We calculated the mean nearest-neighbour distance, density and density of states near the Fermi level of 13 crystals that contain silicon with PBEsol, using VASP, and collected the results in the table below.

| crystal | mean nearest-neighbour distance (Å) | density (g/cm³) | DOS within 0.2 eV of the Fermi level (states/eV per atom) |
|---|---|---|---|
| NdRh2Si2 (I4/mmm) | 2.5394 | 8.1 | 0.47 |
| Si2Sn5C (P3m1) | 2.4781 | 5.3 | 0.31 |
| Si4Ge3SnC2 (Cm) | 2.0651 | 4.6 | 0.07 |
| NiRu3Si3Ge (Pm) | 2.3843 | 8.1 | 0.38 |
| La2AgSi3Ge3 (Amm2) | 2.5798 | 6.1 | 0.27 |
| HfSi3Ge2C2 (Amm2) | 2.0472 | 5.6 | 0.22 |
| NbSi2B (R3m) | 2.2863 | 4.9 | 0.41 |
| HfSiS4 (Cmmm) | 2.3423 | 4.8 | 0.12 |
| Pd2Ir3RuSi3 (Amm2) | 2.3927 | 12.9 | 0.74 |
| Co2PtSi6 (P-3m1) | 2.2921 | 6.5 | 0.25 |
| ZrHfTaSi (Pm) | 2.6696 | 10.6 | 0.90 |
| GaSi (I-4m2) | 2.5769 | 4.9 | 0.43 |
| HfNbSiGe (Pmm2) | 2.6390 | 9.2 | 0.48 |

The calculations placed ZrHfTaSi at the top of the range in mean nearest-neighbour distance, with 2.6696 Å, and HfSi3Ge2C2 at the bottom, with 2.0472 Å. Crystals with a higher density of states near the Fermi level mostly showed a larger mean nearest-neighbour distance as well. Against this tendency, the density of states near the Fermi level of Pd2Ir3RuSi3 (0.74 states/eV per atom) exceeded that of La2AgSi3Ge3 (0.27 states/eV per atom), while the mean nearest-neighbour distance of Pd2Ir3RuSi3, at 2.3927 Å, was smaller than that of La2AgSi3Ge3, at 2.5798 Å.

It should be kept in mind that such calculations did not determine whether each of these crystals can be made, as some are purely hypothetical.